Runs with r2SCAN in the unnamed plane-wave code give the lattice parameter c, lattice thermal conductivity at 300 K and mean nearest-neighbour distance of 10 crystals of space group Pmc2_1 shown below.

\begin{tabular}{lrrr}
\hline
crystal & c (Å) & lattice thermal conductivity at 300 K (W/(m K)) & mean nearest-neighbour distance (Å) \\
\hline
HgCdTe2 & 7.610 & 1.02 & 2.839 \\
HfTiO4 & 6.134 & 3.08 & 1.893 \\
MgCdTe2 & 7.532 & 4.96 & 2.808 \\
ZnCdTe2 & 7.354 & 5.56 & 2.696 \\
MgZnTe2 & 7.294 & 10.07 & 2.688 \\
GaInSbAs & 7.137 & 12.78 & 2.586 \\
ZnBeSe2 & 6.290 & 18.43 & 2.292 \\
GaInAsP & 6.697 & 25.67 & 2.435 \\
MgZnO2 & 5.153 & 33.09 & 1.964 \\
GaAlN2 & 5.092 & 137.84 & 1.902 \\
\hline
\end{tabular}

As a rule, where the lattice thermal conductivity at 300 K is higher, the lattice parameter c is smaller. Exceptions exist, among them MgZnTe2 and HfTiO4. The lattice thermal conductivity at 300 K of MgZnTe2 is higher (10.07 W/(m K) versus 3.08 W/(m K)), while its lattice parameter c is larger (7.294 Å versus 6.134 Å).

Of all entries, HgCdTe2 shows the lowest lattice thermal conductivity at 300 K, 1.02 W/(m K), and GaAlN2 the highest lattice thermal conductivity at 300 K, 137.84 W/(m K). Crystals that contain gallium (3 in the table) average 58.76 W/(m K) in lattice thermal conductivity at 300 K, against 10.89 W/(m K) for the others.